### Calculated elastic constant C13, elastic constant C11 and estimated Vickers hardness of crystals that contain antimony

We look at 17 crystals that contain antimony. The table gives their elastic constant C13, elastic constant C11 and estimated Vickers hardness. The values were calculated in UPET with PET-OMAD-S.

| crystal | structure | C13 (GPa) | C11 (GPa) | estimated Vickers hardness (GPa) |
|---|---|---|---|---|
| In2SbAs | P3m1 | 27 | 71.32 | 3.0 |
| InBSb2 | P3m1 | 49 | 70.12 | 3.3 |
| GaIn2Sb3 | P3m1 | 25 | 75.53 | 3.3 |
| InBSb2 | R3m | 48 | 71.87 | 3.4 |
| Al2In3Sb3As2 | R3m | 31 | 78.57 | 3.5 |
| Ga3InSb4 | P-4m2 | 36 | 82.86 | 3.6 |
| GaIn2Sb2P | I-4m2 | 39 | 89.43 | 3.7 |
| AlGa4Sb5 | I-4m2 | 36 | 89.11 | 4.0 |
| AlSb | wurtzite | 29 | 89.39 | 4.0 |
| Al4InSb5 | R3m | 26 | 91.05 | 4.1 |
| AlGa2Sb3 | I-4m2 | 36 | 90.12 | 4.1 |
| Al2GaSb3 | P3m1 | 23 | 90.78 | 4.2 |
| Al2GaSbAs2 | P3m1 | 31 | 106.29 | 4.9 |
| Al2GaSbAs2 | I-4m2 | 45 | 107.69 | 4.9 |
| Ga2SbP | P-4m2 | 46 | 115.75 | 5.2 |
| Ga4SbAs2P | R3m | 33 | 112.81 | 5.3 |
| B5Sb4As | R3m | 47 | 206.37 | 10.8 |

Sort the crystals by elastic constant C11. The estimated Vickers hardness then mostly grows as well. So a higher elastic constant C11 tends to mean a higher estimated Vickers hardness. Compare GaIn2Sb2P and AlGa4Sb5. The elastic constant C11 is higher for GaIn2Sb2P, 89.43 GPa against 89.11 GPa. Still, the estimated Vickers hardness of GaIn2Sb2P is lower, 3.7 GPa against 4.0 GPa.